Values of formation energy and volume per atom were calculated for 14 crystals of four elements using PBE in VASP and are tabulated here.

```
crystal                 formation energy (eV/atom)  volume per atom (Å³)
Zr2Pb2Se5S (Amm2)                           -0.909                  31.9
Ga2In2SbAs3 (Pm)                            -0.197                  28.2
Mn2Cd2Te3Se (P3m1)                          -0.206                  25.6
Nd2MnGe2P (Pnnm)                            -0.737                  21.2
Tb3NiSi2Ge (Pnma)                           -0.789                  20.1
Zr3Mn2SiSn3 (P6_3/mcm)                      -0.363                  19.8
Ta2CuAgS4 (P3m1)                            -0.741                  17.4
Ta3Al3CoPt2 (P-62c)                         -0.557                  15.7
Ga2In3SbN6 (P3m1)                            0.136                  15.1
Mg2SiSnN4 (Pc)                              -0.720                  12.5
AlInCu2O4 (Pnnm)                            -1.548                  12.2
Na2BiPO6 (R-3)                              -1.389                  11.2
Zr2HfTiO8 (Amm2)                            -3.295                  11.2
Co2Ni2RhC2 (Pbam)                            0.251                  10.3
```

The largest and smallest values of formation energy are found for Co2Ni2RhC2 (0.251 eV/atom) and Zr2HfTiO8 (-3.295 eV/atom) respectively. The data give no clear connection between formation energy and volume per atom. The 3 crystals that contain oxygen have a mean formation energy of -2.077 eV/atom, against -0.439 eV/atom for the others.